This table holds calculated minimum direct gaps for 6 crystals of space group Cmc2_1. The method is TASK, and the program is VASP 6.6.1. Before these calculations, the structures had been relaxed with HSE06. Mean atomic mass comes straight from the formula, not from the calculations.

```
crystal   minimum direct gap (eV)  mean atomic mass (u)
HC2N3                       5.881                 11.18
Ga3SbN2                     2.019                 59.82
Ga3AsN2                     2.364                 52.02
K2S3                        2.375                 34.88
Sr2MgSb2                    2.139                 88.61
Ga3PN2                      2.975                 44.69
```

Crystals with a higher mean atomic mass mostly have a smaller minimum direct gap. Compare Sr2MgSb2 and Ga3SbN2. The mean atomic mass of Sr2MgSb2 is higher, 88.61 u against 59.82 u, but its minimum direct gap is larger: 2.139 eV against 2.019 eV.